For 17 crystals that contain gallium, the density, mean nearest-neighbour distance and minimum direct gap were obtained from r2SCAN calculations carried out with the unnamed code, and the results are collected in the following table.

| crystal | density (g/cm³) | mean nearest-neighbour distance (Å) | minimum direct gap (eV) |
|---|---|---|---|
| GaIn5N6 (P3m1) | 6.8 | 2.103 | 0.2 |
| La2ScGaO6 (C2/m) | 6.5 | 2.071 | 4.7 |
| ScGa3C3 (P6_3/mmc) | 5.7 | 2.087 | 1.8 |
| Zn2GaPN4 (I-4) | 5.6 | 1.786 | 3.4 |
| GaSb (zinc blende) | 5.5 | 2.655 | 0.4 |
| GaHO2 (Pnma) | 5.2 | 1.399 | 4.4 |
| AlGaInSb3 (Cm) | 5.1 | 2.688 | 0.7 |
| GaIn2AsP2 (Cm) | 4.9 | 2.450 | 0.8 |
| GaAlSb2 (P3m1) | 4.8 | 2.662 | 0.6 |
| Ga2AsP (Cm) | 4.7 | 2.384 | 1.6 |
| Ga6SbAsP4 (C222) | 4.7 | 2.403 | 1.2 |
| GaIn5P6 (P3m1) | 4.6 | 2.505 | 0.8 |
| GaIn3P4 (P3m1) | 4.6 | 2.481 | 0.9 |
| GaAlAs2 (P3m1) | 4.5 | 2.454 | 1.3 |
| GaP (zinc blende) | 4.1 | 2.361 | 2.4 |
| Sc2AlGaN4 (I-4) | 4.0 | 1.963 | 3.3 |
| Li3AlGa2O6 (Cm) | 3.7 | 1.792 | 1.8 |

At the upper end of the range of mean nearest-neighbour distances stands AlGaInSb3 with 2.688 Å, and at the lower end GaHO2 with 1.399 Å. A larger mean nearest-neighbour distance is usually accompanied by a smaller minimum direct gap in this table.

Not every crystal fits. GaIn3P4 has a larger mean nearest-neighbour distance than GaIn5N6 (2.481 Å against 2.103 Å), but a larger minimum direct gap (0.9 eV against 0.2 eV). La2ScGaO6 and ScGa3C3 have nearly the same mean nearest-neighbour distance, 2.071 Å and 2.087 Å, yet their minimum direct gaps differ clearly, at 4.7 eV and 1.8 eV.